**Computed density of states near the Fermi level and work function for a set of films with (110) faces**

This table gives density of states near the Fermi level and work function for 8 films with (110) faces. The values are not measured. They were calculated with PBEsol, using VASP 6.6.1. All structures had first been relaxed with PBE. The properties were then calculated with another method.

```
crystal         crystal structure                    film  DOS within 0.2 eV of the Fermi level (states/eV per atom)  work function (eV)
ScP(110)                rock salt                  11.3 Å                                                        0.2                 4.2
ZnNi(110)                  P4/mmm                   5.8 Å                                                        0.5                 4.6
CoSi2(110)               fluorite                  11.4 Å                                                        0.5                 4.9
Pd(110)                       fcc                   7.0 Å                                                        2.3                 4.9
Zn2CuAg(110)                    –  8 Å, Ag at the surface                                                        0.4                 4.5
Cu(110)                       fcc                  14.2 Å                                                        0.3                 4.5
FeCo(110)               CsCl type                   6.0 Å                                                        0.8                 4.9
Al2Fe3Ru3(110)                  –  8 Å, Ru at the surface                                                        1.1                 4.8
```

In general, the density of states near the Fermi level is higher where the work function is larger, although there are exceptions. Compare CoSi2(110) and Al2Fe3Ru3(110). CoSi2(110) has the larger work function, 4.9 eV against 4.8 eV. Its density of states near the Fermi level, however, is lower: 0.5 states/eV per atom against 1.1 states/eV per atom.